### Table of band gaps for crystals of space group R3m

Using PBE as implemented in GPAW 26.7.0, the band gaps of 14 crystals of space group R3m were calculated. The results are shown below. Structural relaxation had been done earlier, with LDA. The mean atomic mass is taken from the formula of each crystal, not from the calculations. The calculations say nothing about whether all of these crystals can be made. A number of them are known only in theory.

```
crystal     mean atomic mass (u)  band gap (eV)
GaInBi2                      151          0.000
Zn2AsBr                       71          0.000
Sn4SeS7                       65          0.913
SiGeSn2                       85          0.000
HgPbS2                       118          0.836
Sn4Se3S5                      73          0.543
GaBSbAs                       69          0.667
BiSb                         165          0.000
ZnSnN2                        53          0.000
K2TaNbO6                      45          1.938
Si3SnO8                       28          3.343
AlGaIn2Sb4                   102          0.000
Y2Ni2SiTe                     75          0.382
Ga3PO7                        32          3.753
```

- The mean atomic mass and the band gap tend to move in opposite directions: a higher mean atomic mass usually comes with a smaller band gap.
- HgPbS2 goes against this trend. Its mean atomic mass is higher than that of ZnSnN2, 118 u against 53 u. Yet its band gap is larger, 0.836 eV against 0.000 eV.
- For the 3 crystals in the table that contain oxygen, the mean band gap comes to 3.011 eV. The remaining crystals have a mean of 0.304 eV.